Computed values of band gaps: crystals of space group R3

Calculations with WC in FLEUR MaX-R8.1 gave the band gaps shown here for 9 crystals of space group R3. The calculations used structures previously relaxed with LDA. Mean atomic mass: obtained from the formula, not computed.

```
crystal     band gap (eV)  mean atomic mass (u)
ScAlBi2O6             2.9                 58.59
LuAlGa2S6             1.1                 53.38
LaScAlBiO6            3.0                 51.58
AlGa2InS6             1.1                 47.36
AlIn3O6               2.0                 46.74
ScGaIn2O6             2.6                 44.03
LuScTiGeO6            1.9                 43.64
AlGaIn2O6             2.4                 42.23
Sc2TiGeO6             1.7                 30.64
```

The data give no consistent trend of band gap with mean atomic mass. For the 5 entries that contain scandium, the mean band gap is 2.4 eV, compared with 1.6 eV for all other entries. Although AlGa2InS6 and AlIn3O6 are close in mean atomic mass, at 47.36 u and 46.74 u, they differ clearly in band gap, at 1.1 eV and 2.0 eV.